### Point defects in crystals that contain aluminium: maximum shift of a host atom, outward shift of the neighbours and defect formation energy

We calculated the maximum shift of a host atom, outward shift of the neighbours and defect formation energy of 15 point defects in crystals that contain aluminium with MACE-MPA-0, using MACE. The results are shown in the table below.

| crystal | crystal structure | defect | max. shift of a host atom (Å) | mean outward shift of neighbours (Å) | defect formation energy (eV) |
|---|---|---|---|---|---|
| AlGa7P8 | P3m1 | Al-on-Ga antisite (site 6 of 7), cell of 48 atoms | 0.01 | -0.001 | -0.385 |
| MnAlFe2 | Heusler | Fe-on-Mn antisite, cell of 32 atoms | 0.01 | -0.009 | 0.187 |
| Ti2AlCu | Pmmm | Al-on-Cu antisite, cell of 32 atoms | 0.05 | 0.018 | -0.810 |
| TiAl6W | P4/mmm | W vacancy, cell of 31 atoms | 0.08 | -0.019 | 0.979 |
| Al3Ni2Cu | P4mm | Cu-on-Al antisite (next to 8 Al, 1 Cu and 5 Ni), cell of 24 atoms | 0.13 | -0.011 | 0.517 |
| AlBN2 | P3m1 | Al vacancy, −1% biaxial strain in the (0001) plane, cell of 35 atoms | 0.16 | 0.018 | 4.455 |
| AlInO3 | R3c | In vacancy, cell of 39 atoms | 0.16 | 0.121 | 6.699 |
| AlGa2N3 | Cmc2_1 | N vacancy (site 3 of 3), cell of 23 atoms | 0.18 | -0.066 | 3.804 |
| Lu2AlGaB8 | Amm2 | B vacancy (site 1 of 5), cell of 23 atoms | 0.21 | 0.125 | 1.568 |
| AlCu | P2_1/m | Al vacancy (10-fold site), cell of 31 atoms | 0.23 | -0.056 | 0.563 |
| Al3Sb2As | Imm2 | Sb-on-Al antisite (next to 1 As and 3 Sb), cell of 30 atoms | 0.28 | 0.204 | 1.289 |
| AlP | NiAs type | Al vacancy, cell of 71 atoms | 0.31 | 0.111 | 1.208 |
| GaAlP2 | P-4m2 | P vacancy, cell of 31 atoms | 0.43 | -0.358 | 2.990 |
| AlGaIn2O6 | Cm | O vacancy (next to 2 Al and 1 In), cell of 29 atoms | 0.46 | 0.039 | 3.887 |
| BaHfAl4 | R3m | Al-on-Hf antisite, +1% biaxial strain in the (111) plane, cell of 24 atoms | 0.47 | 0.066 | 0.550 |

In this table, the outward shift of the neighbours and the maximum shift of a host atom do not seem to be related in any clear way. On average, the outward shift of the neighbours is -0.083 Å for the 3 crystals that contain phosphorus and 0.036 Å for all the others. Among these crystals, the outward shift of the neighbours is largest for the Sb-on-Al antisite in Al3Sb2As, where it reaches 0.204 Å. It is smallest for the P vacancy in GaAlP2, at -0.358 Å.

The defect energies below assume that atoms are exchanged with the pure elements. The defects themselves are neutral.